Below, 14 crystals that contain calcium are compared by their minimum direct gap, effective electron mass, density and volume per atom, each calculated with PBE as implemented in VASP.

```
crystal,minimum direct gap (eV),electron mass (mₑ),density (g/cm³),volume per atom (Å³)
KCaCl3 (cubic perovskite),5.03,0.46,1.96,31.492
SrCaSi (Pnma),0.43,0.21,2.83,30.441
CaSO4 (F-43m),4.97,0.70,1.46,25.817
BaCaSeO (P4/mmm),1.64,0.40,4.42,25.562
RbCaScN2 (P-4m2),1.14,0.41,2.71,24.301
CaGeS2 (R-3m),1.63,0.29,3.33,22.058
KCaCO3F (P-6m2),4.35,0.61,2.52,14.880
CaZn3Cd2O6 (P3m1),0.47,0.16,5.21,14.808
Ca2TiPbO6 (Amm2),1.10,0.55,4.94,14.487
Ba2CaHf3O9 (P4/mmm),3.88,0.48,7.60,14.478
BaCaHf2O6 (P4mm),3.82,0.56,7.23,14.473
Ca2ZrSnO6 (P4/mmm),2.91,0.32,4.64,13.818
Ca3ZnO4 (Pm-3m),1.03,0.19,3.91,13.252
CaZrTiPbO6 (F-43m),2.48,0.68,6.06,13.223
```

There is a general trend for the volume per atom to be smaller where the density is higher. Still, there are departures from the trend, such as CaZn3Cd2O6 and Ca3ZnO4. Here CaZn3Cd2O6 has the higher density, at 5.21 g/cm³ against 3.91 g/cm³, while its volume per atom is larger, at 14.808 Å³ against 13.252 Å³. CaZn3Cd2O6 is the denser of the two even though its volume per atom is larger. The reason is that its atoms are heavier on average, with a mean atomic mass of 46.4 u against 31.2 u for Ca3ZnO4. Since density is mean atomic mass divided by volume per atom, the heavier atoms more than make up for the extra room. Of all entries, Ba2CaHf3O9 shows the highest density, 7.60 g/cm³, and CaSO4 the lowest, 1.46 g/cm³. Splitting the table helps here: the 3 crystals that contain barium average 6.42 g/cm³ in density, the remaining ones 3.60 g/cm³.